The table lists 7 crystals that contain bismuth with their density of states near the Fermi level and degree of spin polarisation near the Fermi level, calculated with TPSS in VASP. Geometries: relaxed earlier with PBEsol. The column of mean atomic mass was obtained from the formula alone.

```
crystal                    mean atomic mass (u)  DOS within 0.2 eV of the Fermi level (states/eV per atom)  degree of spin polarisation (%)
VPb2BiO6 (P4/mmm)                         77.03                                                        0.1                             30.5
AlFeBi2O6 (C2/m)                          59.68                                                        0.3                             60.4
DyPtBi (half-Heusler)                    188.85                                                        2.6                             93.3
CoRuBi2O6 (C2/m)                          67.40                                                        0.3                             12.0
BiFeO3 (cubic perovskite)                 62.56                                                        0.5                             63.3
FeRuBi2O6 (C2/m)                          67.09                                                        0.5                             53.0
BiFeO3 (R3c)                              62.56                                                        0.6                             60.2
```

Crystals with a higher degree of spin polarisation near the Fermi level mostly have a higher density of states near the Fermi level as well. An exception is AlFeBi2O6: its degree of spin polarisation near the Fermi level is higher than that of FeRuBi2O6 (60.4 % against 53.0 %), yet its density of states near the Fermi level is lower (0.3 states/eV per atom against 0.5 states/eV per atom). Density of states near the Fermi level: maximum for DyPtBi (2.6 states/eV per atom), minimum for VPb2BiO6 (0.1 states/eV per atom).